Point defects in crystals that contain platinum: density of states near the Fermi level and maximum atomic spin moment

For 6 point defects in crystals that contain platinum, the density of states near the Fermi level and maximum atomic spin moment were calculated with LDA using Quantum ESPRESSO 7.5, and the results are collected in the table below. Structural relaxation had been carried out beforehand with PBEsol, and the resulting structures were used without further change.

| crystal | crystal structure | defect | DOS within 0.4 eV of the Fermi level (states/eV per atom) | max. spin moment of an atom (μB) |
|---|---|---|---|---|
| Ni2Pt | P-3m1 | 25% Al | 1.2 | 0.701 |
| CoNi3PdPt3 | P-4m2 | 16.7% Cu | 1.3 | 1.918 |
| FeNiPt | P3m1 | 25% Ga | 1.0 | 2.634 |
| Fe2Ni9Pt | P4/mmm | 11.1% Cu | 1.1 | 2.749 |
| Fe3Ni4Pd3Pt2 | P2/m | 25% Cu | 1.0 | 3.067 |
| MnPtSb | P4_2/mmc | 25% Cu | 0.5 | 3.891 |

In most cases, a higher density of states near the Fermi level is accompanied by a smaller maximum atomic spin moment. CoNi3PdPt3 with 16.7% Cu departs from this tendency: its density of states near the Fermi level is higher than that of Ni2Pt with 25% Al (1.3 states/eV per atom against 1.2 states/eV per atom), yet its maximum atomic spin moment is larger (1.918 μB against 0.701 μB). Of the crystals in the table, CoNi3PdPt3 with 16.7% Cu has the highest density of states near the Fermi level (1.3 states/eV per atom) and MnPtSb with 25% Cu the lowest (0.5 states/eV per atom).